## Calculated values of Young's modulus, lattice parameter a and density for crystals of the CdI2 type

For 7 crystals of the CdI2 type, the Young's modulus, lattice parameter a and density were calculated with r2SCAN+rVV10, using VASP. The results are collected in the following table. The mean atomic mass was not a result of the calculations. It followed directly from the formula.

```
crystal,Young's modulus (GPa),mean atomic mass (u),a (Å),density (g/cm³)
WS2,91,83,3.22,7.59
PtS2,85,86,3.55,7.68
PtTe2,85,150,4.04,9.95
PtSe2,71,118,3.73,9.19
ZrSe2,57,83,3.79,5.37
SnSe2,49,92,3.82,5.82
CoCl2,38,43,3.52,3.54
```

The values of the Young's modulus spanned the range between CoCl2, with 38 GPa, and WS2, with 91 GPa. Crystals with a higher Young's modulus tended to have a higher density as well. An exception was found in WS2 and PtSe2. Although the Young's modulus was higher for WS2 (91 GPa) than for PtSe2 (71 GPa), the density of WS2 was lower: 7.59 g/cm³ against 9.19 g/cm³. No consistent rise or fall of the Young's modulus appeared in the series PtS2 85 GPa, PtSe2 71 GPa, PtTe2 85 GPa, although only one element changed, down its group.